Calculated values of mean nearest-neighbour distance and surface energy for 7 films with (001) faces are collected in the table. All calculations used MACE-MPA-0 and were run in MACE 0.3.16.

```
crystal      crystal structure    film  mean nearest-neighbour distance (Å)  surface energy (J/m²)
Ta2VC3(001)               Immm  18.6 Å                                 2.14                    2.7
HfO2(001)               P2_1/c  10.5 Å                                 2.00                    1.2
CdSnO3(001)               Pnma   5.5 Å                                 2.08                    1.0
CuP2(001)               P2_1/c  10.5 Å                                 2.20                    0.9
YNbO4(001)                P2/c  10.6 Å                                 1.97                    0.8
BaWO4(001)              I4_1/a   6.5 Å                                 1.98                    0.4
CaBr2(001)              rutile  11.0 Å                                 2.84                    0.3
```

No crystal in the table exceeds CaBr2(001) in mean nearest-neighbour distance, at 2.84 Å, and none falls below YNbO4(001), at 1.97 Å. Across the table, the surface energy varies without evident dependence on the mean nearest-neighbour distance.